For each of 9 crystals that contain nickel, the volume per atom, density and formation energy were calculated with MACE-MPA-0 using MACE and are given in the table below.

| crystal | volume per atom (Å³) | density (g/cm³) | formation energy (eV/atom) |
|---|---|---|---|
| Fe3Co2Ni (P-3m1) | 11.7 | 8.15 | -0.01 |
| MnFe2CoNi2Pt2 (C2/m) | 13.0 | 11.74 | -0.12 |
| FeNi2Sn3 (Cmmm) | 17.5 | 8.36 | -0.13 |
| MnFe2Ni7Pt2 (Pmmm) | 12.2 | 10.97 | -0.17 |
| TaNiSi4 (R-3m) | 14.6 | 6.65 | -0.22 |
| TiAlNiAg (P4mm) | 14.9 | 6.74 | -0.29 |
| AlNi2As (Pmn2_1) | 13.5 | 6.73 | -0.40 |
| La2InNi2 (P4/mbm) | 22.8 | 7.43 | -0.46 |
| Ti2CoNiSi2 (P2_1/m) | 13.2 | 5.66 | -0.85 |

The extremes of formation energy are -0.01 eV/atom for Fe3Co2Ni and -0.85 eV/atom for Ti2CoNiSi2. The density and the formation energy tend to rise together. Where the density is higher, the formation energy is mostly higher. La2InNi2 departs from the tendency relative to TaNiSi4: a higher density (7.43 g/cm³ against 6.65 g/cm³) with a lower formation energy (-0.46 eV/atom against -0.22 eV/atom). Likewise, MnFe2Ni7Pt2 and Fe3Co2Ni do not follow the tendency: although the density of MnFe2Ni7Pt2 (10.97 g/cm³) is higher than that of Fe3Co2Ni (8.15 g/cm³), the formation energy of MnFe2Ni7Pt2 (-0.17 eV/atom) is lower than that of Fe3Co2Ni (-0.01 eV/atom). For the 4 crystals that contain iron, the mean formation energy is -0.11 eV/atom, compared with -0.44 eV/atom for the others.